For 14 crystals of space group P-6m2, the elastic constant C33, elastic constant C13 and formation energy were calculated with SevenNet-0 using SevenNet, and the results are collected in the following table. The mean atomic mass in the table is not a result of the calculations but follows from the formula.

| crystal | C33 (GPa) | mean atomic mass (u) | C13 (GPa) | formation energy (eV/atom) |
|---|---|---|---|---|
| TaW2C3 | 668 | 97.4 | 233.98 | −0.1204 |
| NbPt6Mo | 322 | 169.9 | 204.48 | −0.5047 |
| NbNi6Mo | 306 | 67.6 | 155.27 | −0.2299 |
| Ta3Pd8Si | 272 | 118.5 | 140.06 | −0.3801 |
| Ta3Cu5 | 326 | 107.6 | 122.65 | 0.2833 |
| YFePt4 | 303 | 154.2 | 119.91 | −0.5867 |
| YCo4Ni | 261 | 63.9 | 111.16 | −0.1682 |
| YFeNiPt3 | 290 | 131.4 | 104.38 | −0.5504 |
| TiCu2Mo | 186 | 67.7 | 102.93 | 0.1046 |
| Zr4AlGeC2 | 179 | 61.1 | 98.94 | −0.7520 |
| Zr3Hf | 91 | 113.0 | 93.80 | 0.0022 |
| Cr6GaBi | 230 | 73.8 | 91.14 | 0.3210 |
| FeCo9 | 305 | 58.6 | 37.14 | 0.0379 |
| Li2GaBC2 | 131 | 19.7 | 16.35 | 0.2959 |

A tendency can be seen for the elastic constant C33 to be higher in crystals whose elastic constant C13 is higher. Compared with FeCo9, YCo4Ni has the higher elastic constant C13 (111.16 GPa against 37.14 GPa). Even so, its elastic constant C33 is lower: 261 GPa against 305 GPa. Averaged over the 3 crystals that contain tantalum, the elastic constant C33 is 422 GPa. For the remaining crystals the mean is 237 GPa.